# On the defect formation energy, outward shift of the neighbours and maximum shift of a host atom of point defects in crystals that contain molybdenum

In this section we turn to 8 point defects in crystals that contain molybdenum, whose defect formation energy, outward shift of the neighbours and maximum shift of a host atom were calculated with PET-MAD-S 1.6 using UPET and are set out in the table below.

```
crystal     crystal structure                                                     defect  defect formation energy (eV)  mean outward shift of neighbours (Å)  max. shift of a host atom (Å)
NbWMo                    P3m1                         Nb-on-W antisite, cell of 27 atoms                        -0.009                                 0.029                            0.0
Hf2NbMoN4               P-6m2                               Mo vacancy, cell of 31 atoms                        -0.061                                 0.084                            0.1
ZrMoN2                  P-6m2                        Zr-on-Mo antisite, cell of 36 atoms                        -2.781                                 0.074                            0.1
TiPd2MoSi4             P4/mmm                               Ti vacancy, cell of 31 atoms                         1.862                                -0.060                            0.1
WMo8                   I4/mmm          W-on-Mo antisite (next to 8 Mo), cell of 27 atoms                        -0.012                                 0.000                            0.0
WMoSi2Ge2                P4mm  Si vacancy (next to 5 Ge, 4 Mo and 1 W), cell of 23 atoms                         1.598                                -0.031                            0.2
TiNbRuMo                F-43m                        Ru-on-Ti antisite, cell of 32 atoms                         0.319                                 0.013                            0.0
TiMo7N8                  P3m1                  N vacancy (site 3 of 4), cell of 31 atoms                         2.118                                -0.046                            0.1
```

The highest defect formation energy in the table belongs to the N vacancy in TiMo7N8 and the lowest to the Zr-on-Mo antisite in ZrMoN2, the two values being 2.118 eV and -2.781 eV. The outward shift of the neighbours and the defect formation energy tend to run in opposite directions: where the outward shift of the neighbours is larger, the defect formation energy is mostly lower. A departure from this tendency is seen for the Nb-on-W antisite in NbWMo and the W-on-Mo antisite in WMo8. Of the two, the Nb-on-W antisite in NbWMo has the larger outward shift of the neighbours, 0.029 Å compared with 0.000 Å, whereas its defect formation energy, -0.009 eV, is higher than the -0.012 eV of the W-on-Mo antisite in WMo8. Among the 3 crystals that contain titanium, the defect formation energy is 1.433 eV on average, while the remaining crystals give a mean of -0.253 eV. Throughout, the defects carry no charge, and their energies are referred to the pure elements as the source and sink of atoms.